Below are 13 zinc-doped crystals. For each one, the table shows the change in volume per atom, substitution energy and distance to the site's neighbours that come out of our PBEsol calculations in VASP 6.6.1.

```
crystal    crystal structure                      defect  change in volume (%)  substitution energy (eV)  mean distance to neighbours (Å)
YAlN2                   R-3m  Zn-doped, cell of 28 atoms                -2.534                      4.01                             2.29
In3SbAs2                  Cm  Zn-doped, cell of 24 atoms                -2.254                      0.34                             2.55
Li11Mg                 P-6m2  Zn-doped, cell of 48 atoms                -1.998                     -0.14                             2.97
Ga4InSb5                  Cm  Zn-doped, cell of 30 atoms                -0.708                      0.32                             2.61
GaInAs2                P-4m2  Zn-doped, cell of 32 atoms                -0.510                      0.32                             2.45
Ru4AsP                  P4mm  Zn-doped, cell of 24 atoms                -0.500                      1.14                             2.60
LiNbO3                   R3c  Zn-doped, cell of 40 atoms                -0.221                     10.98                             2.02
Ti4As3                 I-43d  Zn-doped, cell of 28 atoms                -0.123                      1.65                             2.68
TiPt6Si2                 P-6  Zn-doped, cell of 27 atoms                -0.007                      0.41                             2.66
AlGaO3                   R3c  Zn-doped, cell of 40 atoms                 0.411                      3.06                             2.07
NiPd                    R-3m  Zn-doped, cell of 32 atoms                 0.553                     -1.07                             2.65
Li2TaNbO6                 R3  Zn-doped, cell of 40 atoms                 0.980                      2.94                             2.16
MgAlInO4                Imma  Zn-doped, cell of 28 atoms                 1.537                      5.64                             2.10
```

Distance to the site's neighbours and substitution energy tend to pull in opposite directions here: a larger distance to the site's neighbours usually comes with a lower substitution energy. One exception shows up with Zn-doped Ti4As3 and Zn-doped GaInAs2: Zn-doped Ti4As3 has the larger distance to the site's neighbours (2.68 Å against 2.45 Å), and still its substitution energy is higher, 1.65 eV against 0.32 eV. Zn-doped Li11Mg has the largest distance to the site's neighbours in the table, 2.97 Å, and Zn-doped LiNbO3 has the smallest, 2.02 Å. If we split the table, the 4 crystals that contain oxygen average 2.09 Å in distance to the site's neighbours, while the rest average 2.61 Å.